This entry collects volume per atom, band gap and density for 14 crystals of space group Pbam. The values come from PBEsol calculations carried out in VASP.

```
crystal,volume per atom (Å³),band gap (eV),density (g/cm³)
Ba2PbO4,17.5,1.2,7.4
Al3Pt5,14.4,0.0,15.2
Na2MgCl4,21.9,4.9,2.3
Al3Pd5,14.1,0.0,9.0
Ta2Se5,28.3,0.2,6.3
Zn2SiO4,9.2,2.3,5.8
Ga2Rh5As,13.7,0.0,11.0
Ta2S5,25.5,0.6,4.9
V2Se5,22.5,0.0,5.2
K4SnI6,40.2,2.5,3.9
Na2CdCl4,23.1,3.6,3.1
Ru5Si3,12.8,0.0,9.6
Ta2O5,17.4,2.9,6.0
Al4Bi2O9,11.9,2.7,6.2
```

Where the band gap is larger, the density is usually lower, although the relation is not strict. Ba2PbO4 and V2Se5 run against this trend. The band gap of Ba2PbO4 is larger (1.2 eV versus 0.0 eV), while its density is higher (7.4 g/cm³ versus 5.2 g/cm³). Going down the group for one element, as in Ta2O5 2.9 eV, Ta2S5 0.6 eV, Ta2Se5 0.2 eV, the band gap becomes smaller with each step.